**Young's modulus, longitudinal speed of sound, elastic constant C44 and elastic constant C11 for a set of crystals of space group Pm-3m**

For 12 crystals of space group Pm-3m, we calculated Young's modulus, longitudinal speed of sound, elastic constant C44 and elastic constant C11 with MACE-MPA-0, using MACE. The results are given in the following table.

| crystal | Young's modulus (GPa) | longitudinal speed of sound (km/s) | C44 (GPa) | C11 (GPa) |
|---|---|---|---|---|
| Nb15Sn | 71 | 4.895 | 12.7 | 250 |
| La3YN | 71 | 3.772 | 36.5 | 74 |
| Eu3CdO4 | 140 | 4.533 | 50.6 | 182 |
| MgNi3C | 182 | 6.375 | 52.3 | 305 |
| Lu3MgO | 97 | 3.866 | 54.2 | 109 |
| ScCo3C | 199 | 6.219 | 63.1 | 308 |
| Y3InN | 142 | 5.272 | 64.4 | 150 |
| Sc4O | 112 | 6.273 | 71.2 | 105 |
| Fe3PdN | 182 | 5.295 | 73.6 | 232 |
| Sc3AlN | 191 | 7.872 | 92.5 | 190 |
| Sc3InN | 189 | 6.502 | 97.5 | 179 |
| Sc3GaN | 213 | 7.365 | 101.2 | 214 |

When the crystals are compared pairwise, the one with the higher Young's modulus mostly has the higher longitudinal speed of sound too. An exception is found in ScCo3C and MgNi3C. The Young's modulus is 199 GPa for ScCo3C and 182 GPa for MgNi3C, so ScCo3C has the higher Young's modulus, while its longitudinal speed of sound, 6.219 km/s, is lower than that of MgNi3C, 6.375 km/s. Averaged over the 5 crystals that contain scandium, the Young's modulus is 181 GPa. For the remaining crystals the average is 126 GPa.